The values of minimum direct gap and effective electron mass shown here for 7 crystals that contain potassium come from GLLB-SC calculations carried out in GPAW. The geometries used here come from an earlier relaxation with r2SCAN.

\begin{tabular}{lrr}
\hline
crystal & minimum direct gap (eV) & electron mass (mₑ) \\
\hline
K4HgP2 (R-3m) & 3.110 & 0.381 \\
K3Bi (Fm-3m) & 1.856 & 0.157 \\
K3Sb (P6\_3/mmc) & 2.402 & 0.251 \\
KBr (rock salt) & 8.483 & 0.435 \\
KI (CsCl type) & 6.660 & 0.339 \\
KI (rock salt) & 7.312 & 0.375 \\
K2SnBr6 (Fm-3m) & 2.690 & 0.378 \\
\hline
\end{tabular}

There is a general tendency here: where the effective electron mass is larger, the minimum direct gap is usually larger as well. One exception is K4HgP2 against KI (rock salt): K4HgP2 has the larger effective electron mass (0.381 mₑ against 0.375 mₑ), yet its minimum direct gap is smaller, at 3.110 eV compared with 7.312 eV. The effective electron mass of KI (rock salt) and of K2SnBr6 is nearly identical, at 0.375 mₑ and 0.378 mₑ, yet the minimum direct gap is 7.312 eV for KI (rock salt) and 2.690 eV for K2SnBr6. KBr has the largest minimum direct gap in the table, at 8.483 eV, while K3Bi has the smallest minimum direct gap, at 1.856 eV.